**Calculated volume per atom and isotopically pure lattice thermal conductivity at 300 K of crystals that contain selenium**

For 9 crystals that contain selenium, the volume per atom and isotopically pure lattice thermal conductivity at 300 K were determined by calculation. The method was r2SCAN and the code was the unnamed code.

```
crystal               volume per atom (Å³)  lattice thermal conductivity at 300 K, single isotopes (W/(m K))
ZnCu2PbSe4 (I-4)                     23.92                                                              4.98
ZnCd2Se3 (P3m1)                      26.74                                                              5.03
AlCuSeS (I2_12_12_1)                 19.92                                                              5.61
Zn3Cd2SeS4 (I-4m2)                   22.33                                                              5.84
AlCuSe2 (I-42d)                      21.61                                                              5.90
MgCdSe2 (I-42d)                      27.51                                                              6.24
Zn6Te3Se2S (P3m1)                    25.09                                                              7.68
Zn5TeSeS3 (R3m)                      21.90                                                             10.13
Zn4SeS3 (Pmm2)                       20.32                                                             20.82
```

MgCdSe2 shows the largest volume per atom of the set (27.51 Å³). At the other end lies AlCuSeS, with 19.92 Å³. The isotopically pure lattice thermal conductivity at 300 K and the volume per atom do not appear to be related in any systematic way here. The mean volume per atom is 25.53 Å³ for the 3 crystals that contain cadmium and 22.13 Å³ for all others.